Computed volume per atom and maximum zone-centre phonon frequency without LO shift, crystals that contain platinum

The table gives volume per atom and maximum zone-centre phonon frequency without LO shift for 9 crystals that contain platinum, calculated with PBEsol in CP2K 2026.2.

```
crystal                volume per atom (Å³)  max. phonon at Γ, no LO shift (cm⁻¹)
LuPtSb (half-Heusler)                  22.7                                 154.3
PtBi (NiAs type)                       23.4                                 170.2
PtGe (P2_13)                           16.4                                 197.1
PtRu3 (Cu3Au type)                     13.8                                 197.4
Hf4PdPt3Ge4 (P-43m)                    19.1                                 216.1
NiPt (CsCl type)                       12.8                                 221.9
CuPt2 (I4/mmm)                         14.0                                 244.1
Fe3Pt (Cu3Au type)                     12.6                                 287.1
Pt2Si (I4/mmm)                         15.4                                 354.1
```

Crystals with a larger volume per atom mostly have a lower maximum zone-centre phonon frequency without LO shift. Pt2Si and NiPt are an exception. The volume per atom of Pt2Si, 15.4 Å³, exceeds that of NiPt, 12.8 Å³, yet the maximum zone-centre phonon frequency without LO shift of Pt2Si is higher: 354.1 cm⁻¹ against 221.9 cm⁻¹.